Calculated formation energy and density of crystals of space group I-42m

The table lists the formation energy and density of 15 crystals of space group I-42m, calculated with r2SCAN in VASP.

| crystal | formation energy (eV/atom) | density (g/cm³) |
|---|---|---|
| AlGaIn2Te4 | −0.4112 | 5.6 |
| Ag3AsS4 | −0.1517 | 4.8 |
| HfSn3S8 | −0.6063 | 5.0 |
| Cu2SiO4 | −1.6425 | 4.6 |
| Ga3InSb4 | −0.2235 | 5.5 |
| In2CdGeAs4 | −0.2683 | 5.5 |
| HfZnCu2Se4 | −0.7550 | 6.2 |
| ScTi2CuO6 | −2.8265 | 4.7 |
| Al3GaSe4 | −0.4048 | 4.1 |
| TiAl2PbO6 | −2.6417 | 6.7 |
| SrZr2PbO6 | −3.1917 | 6.8 |
| Mo3P | −0.3503 | 9.1 |
| LaLuAl2O6 | −3.6167 | 7.4 |
| Al4SbAsP2 | −0.5484 | 3.3 |
| HfSn3Se8 | −0.4819 | 6.3 |

The density shows no obvious dependence on the formation energy across the table. Crystals that contain arsenic, of which there are 3, have a mean density of 4.5 g/cm³. The rest average 6.0 g/cm³. Of the crystals listed, Mo3P has the highest density (9.1 g/cm³) and Al4SbAsP2 the lowest (3.3 g/cm³).